The table below lists the ionisation energy, electron affinity and minimum direct gap of 16 films with (100) faces, as calculated with PBE in GPAW 26.7.0. Before these calculations, the structures were relaxed with a different method, PBEsol.

```
crystal,crystal structure,film,ionisation energy (eV),electron affinity (eV),minimum direct gap (eV)
Si2CN4(100),Aea2,8.3 Å,6.308,2.7,3.672
TiGeO4(100),Pmn2_1,5.8 Å,7.919,4.9,2.980
ZnCdF4(100),Cmmm,13.9 Å,8.354,5.9,2.487
TiO2(100),rutile,6.9 Å,7.761,5.7,2.047
GeO2(100),–,"11 Å, O at the surface",8.141,6.2,1.949
SiO2(100),P2_1,13.1 Å,6.486,4.7,1.802
Hf2SO3(100),–,"10 Å, S at the surface",6.557,5.0,1.520
Ag2Se(100),Cmcm,9.2 Å,5.457,4.1,1.406
TiSiO4(100),Cmmm,12.5 Å,7.564,6.3,1.302
In2TeS(100),Pmn2_1,8.4 Å,5.305,4.4,1.211
Pb2SeS(100),P4/nmm,8.6 Å,4.516,3.5,1.150
SiGeSn(100),Imm2,"8.2 Å, H-capped",4.490,3.5,0.954
MgHg2Te2S(100),Imm2,6.7 Å,5.044,4.3,0.734
PbO2(100),Pbcn,7.6 Å,7.550,7.1,0.537
In3AsPN(100),Imm2,4.0 Å,4.603,4.1,0.456
SnPb3Te2Se2(100),C2/m,21.6 Å,3.863,3.6,0.218
```

In most cases, the crystals whose minimum direct gap is larger are also those whose ionisation energy is higher. The tendency does not hold in every case. Compare Si2CN4(100) and GeO2(100): the former has the larger minimum direct gap (3.672 eV against 1.949 eV), but its ionisation energy is lower (6.308 eV against 8.141 eV). Among these crystals, Si2CN4(100) has the largest minimum direct gap and SnPb3Te2Se2(100) the smallest.